Results for ionisation energy and band gap of films with (110) faces

For 12 films with (110) faces, the ionisation energy and band gap were calculated with r2SCAN in VASP, and the results are collected in the following table.

| crystal | crystal structure | film | ionisation energy (eV) | band gap (eV) |
|---|---|---|---|---|
| SnPbTe2(110) | P4/mmm | 9.6 Å | 4.21 | 0.5 |
| GaAs(110) | zinc blende | 6.0 Å | 5.26 | 0.5 |
| BAs(110) | zinc blende | 8.4 Å | 5.41 | 0.7 |
| TaNO(110) | P2_1/c | 10.5 Å | 5.53 | 2.1 |
| GaP(110) | zinc blende | 13.6 Å | 5.55 | 1.2 |
| AlP(110) | zinc blende | 5.8 Å | 5.76 | 0.7 |
| KCl(110) | CsCl type | 13.2 Å | 5.84 | 5.1 |
| ZrHfO4(110) | I4_1/a | 7.1 Å | 6.14 | 4.1 |
| LiCl(110) | rock salt | 9.0 Å | 6.93 | 5.8 |
| ThGeO4(110) | I4_1/amd | 12.8 Å | 7.35 | 4.2 |
| TiO2(110) | P4_2/mnm | 13.0 Å | 7.73 | 2.5 |
| SiO2(110) | C222_1 | 4.3 Å | 8.77 | 6.4 |

For AlP(110) and KCl(110) the ionisation energy is practically the same, 5.76 eV against 5.84 eV. The band gap, however, is 0.7 eV in the one case and 5.1 eV in the other. Crystals with a higher ionisation energy tend to have a larger band gap as well. An exception is provided by TiO2(110) and KCl(110). The ionisation energy is higher for TiO2(110), at 7.73 eV compared with 5.84 eV, yet the band gap of TiO2(110) is smaller, at 2.5 eV compared with 5.1 eV.